## The mean nearest-neighbour distance and density of crystals that contain mercury

The following table gathers calculated mean nearest-neighbour distance and density for 10 crystals that contain mercury. The calculations were performed in SIESTA at the PBEsol+D3(BJ) level. The mean atomic mass is not a result of the calculations but follows directly from the chemical formula.

```
crystal     structure  mean atomic mass (u)  mean nearest-neighbour distance (Å)  density (g/cm³)
Hg2TeS         P6_3mc                140.21                                 2.59             8.02
Hg5SeS4         I-4m2                121.02                                 2.54             7.87
GaHgSbSe          R3m                117.76                                 2.54             7.07
ZnHgSe2           R3m                105.98                                 2.47             7.14
CdHg3S4           R3m                105.30                                 2.52             7.05
Mg2HgTe2Se      I-4m2                 97.23                                 2.69             5.24
MgHgSe2         P-4m2                 95.71                                 2.59             5.82
Zn2HgSeS2          Cm                 79.07                                 2.34             6.15
MgHgS2          P-4m2                 72.25                                 2.46             5.06
Al2HgS4           I-4                 54.68                                 2.30             4.32
```

- On the whole, crystals with a higher mean atomic mass also have a higher density, though the tendency is not without exceptions.
- Compare Mg2HgTe2Se with Zn2HgSeS2: the mean atomic mass is higher for Mg2HgTe2Se (97.23 u, against 79.07 u), whereas the density is lower (5.24 g/cm³, against 6.15 g/cm³).
- With a volume per atom of 30.80 Å³, against 21.35 Å³ for Zn2HgSeS2, Mg2HgTe2Se is the less dense crystal, and this difference accounts for the result despite the heavier atoms of Mg2HgTe2Se.